**Worked example with crystals with the rock-salt structure and their volume per atom and density**

For this exercise we took 9 crystals with the rock-salt structure and calculated their volume per atom and density with PBE, using the unnamed plane-wave code. The results are in the table. PBE usually gives volumes slightly larger than measured ones, so the densities came out slightly too low.

| crystal | volume per atom (Å³) | density (g/cm³) |
|---|---|---|
| NaB | 19.4 | 1.4 |
| ZnS | 16.6 | 4.9 |
| GaB | 12.1 | 5.5 |
| MnSe | 19.6 | 5.7 |
| InTe | 31.2 | 6.5 |
| MnSb | 21.6 | 6.8 |
| PdRh | 17.1 | 10.2 |
| HfF | 14.9 | 11.0 |
| RuBi | 21.4 | 12.1 |

The volume per atom was largest for InTe at 31.2 Å³ and smallest for GaB at 12.1 Å³. We also compared the density with the volume per atom, but in this table the two showed no clear relation. The density of a crystal is its mean atomic mass over its volume per atom. We took the mass in u and the volume in Å³, then multiplied the quotient by 1.6605 to express the density in g/cm³.